Computed distance to the site's neighbours and change in volume per atom for a set of point defects in crystals that contain tellurium

For 12 point defects in crystals that contain tellurium, the distance to the site's neighbours and change in volume per atom were calculated with PBEsol in VASP 6.6.1. The results follow.

```
crystal	crystal structure	defect	mean distance to neighbours (Å)	change in volume (%)
SnPbTeSe	R3m	25% Sb	3.094	-1.848
Cd3HgTe4	P3m1	16.7% Bi	3.034	1.518
Ge2TeSe	Cm	25% Bi, −1% biaxial strain in the (010) plane	2.916	-0.273
TeSe	C2	8.33% Br	2.877	-0.632
CdTe	wurtzite	25% Mn, +1.6% biaxial strain in the (0001) plane	2.747	-2.201
Cd5Te4Se	R3m	8.33% Sb	2.739	-0.274
Cd4Te3Se	Amm2	6.25% Ga	2.702	-0.189
HgZnTe2	P6_3mc	Al-doped, cell of 32 atoms	2.691	1.089
Ag2Te	P2_1/c	P-doped, cell of 24 atoms	2.677	-1.753
Zn2Cd2TeSe3	P3m1	25% Al	2.555	-1.054
Te4S5	P1	25% Sb	2.505	-4.728
Zn5Te2Se2S	Imm2	20% Ga	2.461	2.000
```

The distance to the site's neighbours and the change in volume per atom show no evident connection here.